**Crystals of space group P3m1 that contain arsenic: calculated volume per atom and density**

The table lists the volume per atom and density of 6 crystals of space group P3m1 that contain arsenic, as calculated at the LDA level with GPAW 26.7.0. The column for the mean atomic mass is given by the formula and does not depend on the calculations.

```
crystal     volume per atom (Å³)  density (g/cm³)  mean atomic mass (u)
Al2InSbAs2                 25.75             4.73                  73.4
Al3SbAs2                   24.29             4.02                  58.8
Ga3SbAs2                   24.10             5.52                  80.1
AlGaAsP                    21.17             3.97                  50.7
AlGaAsN                    16.16             4.77                  46.4
B3SbAs2                    14.62             5.75                  50.7
```

Of all entries, Al2InSbAs2 has the largest volume per atom and B3SbAs2 the smallest, with 25.75 Å³ and 14.62 Å³ respectively. A tendency is observed for the volume per atom to be larger where the mean atomic mass is higher. A departure from this tendency is seen for Ga3SbAs2 and Al2InSbAs2. Although the mean atomic mass of Ga3SbAs2 (80.1 u) is higher than that of Al2InSbAs2 (73.4 u), its volume per atom is smaller, at 24.10 Å³ against 25.75 Å³.